The table below lists the gap between filled and empty levels and defect formation energy of 8 point defects in crystals that contain germanium, and every value in it was calculated with PBE in VASP.

```
crystal	crystal structure	defect	gap between filled and empty levels (eV)	defect formation energy (eV)
SiGeO4	Cc	Ge vacancy (site 1 of 2), cell of 23 atoms	0.49	11.64
Co3IrSi3Ge	R3	Si-on-Ir antisite, cell of 32 atoms	0.00	3.19
Si11Ge	P3m1	Ge interstitial, cell of 37 atoms	0.00	2.81
ZnGeAs2	I-42d	Ge interstitial, cell of 33 atoms	0.21	2.69
Ge7Sn	P3m1	Sn vacancy, +3% biaxial strain in the (0001) plane, cell of 31 atoms	0.00	2.31
SiGe4SnN8	P1	N vacancy (site 2 of 8), cell of 27 atoms	0.00	2.11
Si5Ge2Sn	R3m	Sn-on-Si antisite (site 1 of 5), cell of 32 atoms	0.13	0.37
Si3Ge4Sn	Amm2	Si-on-Sn antisite, −2% biaxial strain in the (001) plane, cell of 32 atoms	0.07	-0.50
```

The defect formation energy and the gap between filled and empty levels do not seem to follow each other in any clear way for the crystals listed. In this example the defects carry no charge, and their energies are for atoms exchanged with the pure elements.